Here we look at 10 zirconium-doped crystals. Their change in volume per atom and distance to the site's neighbours were calculated with SevenNet-l3i5+D3(BJ) in SevenNet and are given in the table.

| crystal | crystal structure | defect | change in volume (%) | mean distance to neighbours (Å) |
|---|---|---|---|---|
| ScAlN2 | P3m1 | Zr-doped, cell of 36 atoms | 0.523 | 2.0637 |
| BaTiO3 | R3m | Zr-doped, +1% biaxial strain in the (0001) plane, cell of 35 atoms | 0.832 | 2.0655 |
| Li2TaNbO6 | R3 | Zr-doped, cell of 40 atoms | 1.308 | 2.1022 |
| Mg3Nb6O11 | P-3m1 | Zr-doped, cell of 40 atoms | 0.668 | 2.1466 |
| NaNO2 | Imm2 | Zr-doped, cell of 32 atoms | -3.197 | 2.2260 |
| YScN2 | C2/m | Zr-doped, cell of 32 atoms | -1.133 | 2.2855 |
| TiS2 | I4_1/amd | Zr-doped, cell of 24 atoms | 2.449 | 2.5300 |
| SnS2 | R-3m | Zr-doped, cell of 36 atoms | -0.578 | 2.5745 |
| HfSnSeS3 | P3m1 | Zr-doped, cell of 24 atoms | 0.137 | 2.6236 |
| TaAs | I4_1md | Zr-doped, cell of 36 atoms | 0.575 | 2.6553 |

Sorting by change in volume per atom leaves the distance to the site's neighbours without a clear pattern. The mean distance to the site's neighbours is 2.5760 Å for the 3 crystals that contain sulfur and 2.2207 Å for those that do not. The largest distance to the site's neighbours belongs to Zr-doped TaAs (2.6553 Å). The smallest distance to the site's neighbours belongs to Zr-doped ScAlN2 (2.0637 Å).